# Point defects in crystals that contain germanium: density of states near the Fermi level and defect formation energy

The table below lists 10 point defects in crystals that contain germanium with their density of states near the Fermi level and defect formation energy, all of them calculated with r2SCAN in GPAW.

```
crystal,crystal structure,defect,DOS within 0.4 eV of the Fermi level (states/eV per atom),defect formation energy (eV)
Ge,Ia-3,"Ar interstitial, cell of 33 atoms",0.19,3.9
Si6GeC5,Pmm2,"Ge-on-C antisite (site 3 of 3), cell of 48 atoms",0.07,3.2
W2MoSi3Ge3,Cm,"Ge vacancy (next to 2 Ge, 2 Mo, 3 Si and 3 W), cell of 26 atoms",0.33,1.8
SiGe2C,P-4m2,"Ge vacancy, cell of 31 atoms",0.19,1.8
SrAg2Ge2,I4/mmm,"Ag vacancy, cell of 24 atoms",0.35,0.9
GeSb2Te4,R-3m,"Te vacancy (next to 3 Ge and 3 Te), cell of 27 atoms",0.45,0.6
Si2GeC,R3m,"Ge-on-Si antisite (next to 1 C), cell of 28 atoms",0.08,0.6
Si2Ge3Sn,P3m1,"Ge-on-Sn antisite, cell of 24 atoms",0.04,-0.3
Si3Ge3SnC,Pmm2,"Ge-on-Sn antisite, cell of 32 atoms",0.10,-0.6
Si2Ge3C,P3m1,"Si-on-C antisite, cell of 24 atoms",0.09,-2.4
```

As far as this table goes, the defect formation energy and the density of states near the Fermi level have no clear connection. Averaged over the 7 crystals that contain silicon, the density of states near the Fermi level is 0.13 states/eV per atom. For the remaining ones it is 0.33 states/eV per atom. Of all the crystals here, the density of states near the Fermi level is highest for the Te vacancy in GeSb2Te4 (0.45 states/eV per atom) and lowest for the Ge-on-Sn antisite in Si2Ge3Sn (0.04 states/eV per atom). The defects here are neutral, and their energies are for atoms exchanged with the pure elements.